Listed below are 12 crystals that contain titanium with their Poisson's ratio and elastic constant C11, as obtained from PET-OMat-S calculations in UPET 0.3.1.

| crystal | structure | Poisson's ratio | C11 (GPa) |
|---|---|---|---|
| Ti3AlCu2 | P4/mmm | 0.335 | 140 |
| TiCoCuAg | P4mm | 0.370 | 154 |
| Ti5Al4Cu | P4/mmm | 0.287 | 165 |
| TiFeBi2O6 | R-3 | 0.316 | 171 |
| Ti2CuPt | P4/mmm | 0.403 | 173 |
| Ti3Ge | Pm-3n | 0.322 | 192 |
| TiAl3Ni4 | Im-3m | 0.325 | 201 |
| Ti3Co3Si2Ge | P-62m | 0.283 | 273 |
| Ti3Ir3Si2Ge | P-62m | 0.321 | 329 |
| TiCrN2 | P-3m1 | 0.247 | 425 |
| HfTi2CN2 | I4/mmm | 0.229 | 458 |
| Zr2HfTiN4 | P4/mmm | 0.269 | 498 |

In general, a higher Poisson's ratio goes with a lower elastic constant C11 in this table, although the relation does not hold for every pair. An exception to this tendency is TiAl3Ni4: its Poisson's ratio is higher than that of Ti5Al4Cu (0.325 against 0.287), yet its elastic constant C11 is higher (201 GPa against 165 GPa). Among the listed crystals, the Poisson's ratio of Ti2CuPt is highest and that of HfTi2CN2 is lowest, with 0.403 and 0.229 respectively.